For each of 11 crystals with the spinel structure, the table gives the lattice parameter a and net spin moment per atom as calculated with PBEsol in VASP 6.6.1.

```
crystal    a (Å)  net moment per atom (μB)
ZnNi2O4    8.159                      0.28
Cr2NiO4    8.217                      0.57
AlRu2O4    8.333                      0.14
TiCu2O4    8.346                      0.29
Ti2FeO4    8.403                      0.37
Ti2MnO4    8.465                      0.53
KMo2O4     9.197                      0.56
ZnCr2S4    9.880                      0.85
V2CuSe4   10.267                      0.43
CaMn2Se4  11.056                      1.14
AgMo2Te4  11.461                      0.61
```

Where the lattice parameter a is larger, the net spin moment per atom is generally larger too. Ti2FeO4 is an exception: its lattice parameter a is larger than that of Cr2NiO4 (8.403 Å against 8.217 Å), yet its net spin moment per atom is smaller (0.37 μB against 0.57 μB). Cr2NiO4 and AlRu2O4 have nearly the same lattice parameter a (8.217 Å and 8.333 Å) but clearly different net spin moments per atom (0.57 μB and 0.14 μB).